Table of basal-plane thermal expansion coefficient at 300 K, Poisson's ratio and bulk modulus: crystals with the hcp structure

For 9 crystals with the hcp structure, the basal-plane thermal expansion coefficient at 300 K, Poisson's ratio and bulk modulus were calculated with PET-OMAD-S using UPET, and the table gives the results.

\begin{tabular}{lrrr}
\hline
crystal & basal-plane thermal expansion coefficient at 300 K (×10⁻⁶/K) & Poisson's ratio & bulk modulus (GPa) \\
\hline
Be & 13.8 & 0.092 & 119 \\
Os & 2.7 & 0.243 & 384 \\
Ru & 3.9 & 0.254 & 326 \\
Lu & 8.4 & 0.260 & 48 \\
Sr & 24.3 & 0.276 & 12 \\
Ir & 8.6 & 0.288 & 361 \\
Re & 4.4 & 0.325 & 331 \\
Tc & 8.9 & 0.333 & 276 \\
Ag & 42.2 & 0.341 & 115 \\
\hline
\end{tabular}

The largest basal-plane thermal expansion coefficient at 300 K in the table belongs to Ag, at 42.2 ×10⁻⁶/K, and the smallest to Os, at 2.7 ×10⁻⁶/K. Crystals with a higher bulk modulus mostly have a smaller basal-plane thermal expansion coefficient at 300 K. Compare Be with Lu: the bulk modulus is 119 GPa against 48 GPa, while the basal-plane thermal expansion coefficient at 300 K is 13.8 ×10⁻⁶/K against 8.4 ×10⁻⁶/K, so Be has the larger basal-plane thermal expansion coefficient at 300 K despite the higher bulk modulus.